Lattice parameters a for crystals of space group Imma that contain sulfur

The table lists lattice parameters a for 7 crystals of space group Imma that contain sulfur, calculated with PBEsol in SIESTA 5.4.2. The mean atomic mass is derived from the formula alone.

| crystal | mean atomic mass (u) | a (Å) |
|---|---|---|
| PdMoS4 | 55 | 6.453 |
| PdWS4 | 70 | 6.533 |
| ZrHfSi2S2 | 65 | 4.960 |
| TiSnS4 | 49 | 6.821 |
| PdReS4 | 70 | 6.265 |
| HfSnS4 | 71 | 7.177 |
| VSnS4 | 50 | 6.498 |

Here mean atomic mass says little about lattice parameter a. The 3 entries that contain tin average 6.832 Å in lattice parameter a, against 6.053 Å for all other entries.